## Table of density, effective electron mass, mean nearest-neighbour distance and formation energy for crystals that contain niobium

This table contains 6 crystals that contain niobium together with their density, effective electron mass, mean nearest-neighbour distance and formation energy, each calculated with r2SCAN+D3(BJ) as implemented in the unnamed plane-wave code.

| crystal | density (g/cm³) | electron mass (mₑ) | mean nearest-neighbour distance (Å) | formation energy (eV/atom) |
|---|---|---|---|---|
| NbBiC2 (P6_3mc) | 7.088 | 0.4 | 2.1199 | 0.68 |
| Ta3NbO10 (Pm) | 6.846 | 0.7 | 1.8852 | −3.02 |
| BaSrCa2Nb2O9 (P-3m1) | 4.528 | 0.8 | 2.0964 | −3.11 |
| NbBr5 (I4/m) | 4.404 | 1.0 | 2.5020 | −1.13 |
| NbAsS4 (I-4) | 3.179 | 0.7 | 2.3063 | −0.49 |
| NbCl5 (I4/m) | 2.852 | 1.3 | 2.3408 | −1.45 |

The density tends to decrease as the mean nearest-neighbour distance increases: crystals whose mean nearest-neighbour distance is larger mostly have a lower density. One deviation concerns NbBiC2 and Ta3NbO10: with 2.1199 Å against 1.8852 Å, NbBiC2 has the larger mean nearest-neighbour distance, yet its density, 7.088 g/cm³, is higher than the 6.846 g/cm³ of Ta3NbO10. Of the crystals in the table, NbBr5 has the largest mean nearest-neighbour distance (2.5020 Å) and Ta3NbO10 the smallest mean nearest-neighbour distance (1.8852 Å).